The volume per atom and formation energy of 10 crystals of three elements are listed below. They were computed with the unnamed plane-wave code, using PBE. Unlike the other columns, the mean atomic mass comes from the formula alone.

```
crystal	mean atomic mass (u)	volume per atom (Å³)	formation energy (eV/atom)
SrHfO3 (Imma)	63	14.0	-3.3278
ZrTiO4 (P4/mmm)	34	10.3	-3.0051
Zr3NbB8 (P6/mmm)	38	10.0	-0.9490
Sn4SeS7 (R3m)	65	24.9	-0.3709
Sn2SeS3 (R-3m)	69	25.4	-0.3651
MnFe2Ni9 (Cmmm)	58	11.2	-0.1047
Y6MgAg (P-6m2)	83	29.0	0.0037
Si6GeSn (P-42m)	45	22.5	0.0834
Co4NiCu3 (P2)	61	11.3	0.1098
SiSn6Pb5 (P1)	148	38.1	0.1800
```

Crystals with a higher mean atomic mass mostly have a larger volume per atom as well. There are exceptions. Compare Co4NiCu3 with Si6GeSn. The mean atomic mass is higher for Co4NiCu3 (61 u) than for Si6GeSn (45 u). Still, the volume per atom of Co4NiCu3 is smaller, at 11.3 Å³ against 22.5 Å³. The volume per atom of SiSn6Pb5 is 38.1 Å³, the largest in the table. The volume per atom of Zr3NbB8 is 10.0 Å³, the smallest. Among the crystals, 4 contain tin. Their mean volume per atom is 27.7 Å³, against 14.3 Å³ for the rest. Volumes from PBE are usually slightly too large. So the densities come out slightly too low.